Effective hole mass and lattice parameter a, crystals with the cubic perovskite structure

6 crystals with the cubic perovskite structure with their effective hole mass and lattice parameter a, calculated with PBE+D3(BJ) in VASP.

```
crystal  hole mass (mₑ)  a (Å)
CsPbCl3            0.20   5.66
CsSnBr3            0.04   5.80
KMgH3              0.69   3.95
CsMgF3             1.35   4.21
RbSnBr3            0.03   5.77
CsPbI3             0.13   6.30
```

Of all entries, CsPbI3 has the largest lattice parameter a and KMgH3 the smallest lattice parameter a, with 6.30 Å and 3.95 Å. Crystals with a larger effective hole mass mostly have a smaller lattice parameter a. CsPbI3 and RbSnBr3 go against this. CsPbI3 has the larger effective hole mass (0.13 mₑ against 0.03 mₑ) but a larger lattice parameter a (6.30 Å against 5.77 Å).